## Computed Poisson's ratio, elastic constant C11, elastic constant C33 and maximum zone-centre phonon frequency without LO shift for crystals of space group P6_3/mmc

For each of 9 crystals of space group P6_3/mmc, the table gives the Poisson's ratio, elastic constant C11, elastic constant C33 and maximum zone-centre phonon frequency without LO shift, computed with PET-OMAD-S using the UPET code.

| crystal | Poisson's ratio | C11 (GPa) | C33 (GPa) | max. phonon at Γ, no LO shift (cm⁻¹) |
|---|---|---|---|---|
| KZnSb | 0.2107 | 88.35 | 30.94 | 207 |
| TiBeSi | 0.2369 | 303.42 | 113.30 | 688 |
| SiGe3C2 | 0.2552 | 211.55 | 180.50 | 364 |
| LiGaC | 0.2638 | 278.52 | 83.31 | 659 |
| KAuTe | 0.2811 | 92.14 | 22.48 | 133 |
| BaMg2 | 0.2851 | 33.77 | 34.86 | 213 |
| AlInO3 | 0.2962 | 296.77 | 313.48 | 749 |
| LiCdSn | 0.3743 | 83.51 | 83.85 | 322 |
| ScAgO2 | 0.4067 | 201.57 | 348.09 | 672 |

On the whole, crystals with a higher maximum zone-centre phonon frequency without LO shift also have a higher elastic constant C33, though the rule is not strict. The trend is not without exceptions. The maximum zone-centre phonon frequency without LO shift of TiBeSi is higher than that of SiGe3C2, 688 cm⁻¹ compared with 364 cm⁻¹, but the elastic constant C33 of TiBeSi is lower: 113.30 GPa against 180.50 GPa. Of all the crystals here, AlInO3 has the highest maximum zone-centre phonon frequency without LO shift, at 749 cm⁻¹, and KAuTe the lowest maximum zone-centre phonon frequency without LO shift, at 133 cm⁻¹. LiGaC and ScAgO2 have almost the same maximum zone-centre phonon frequency without LO shift, 659 cm⁻¹ and 672 cm⁻¹, yet their elastic constant C33 differs clearly: 83.31 GPa against 348.09 GPa.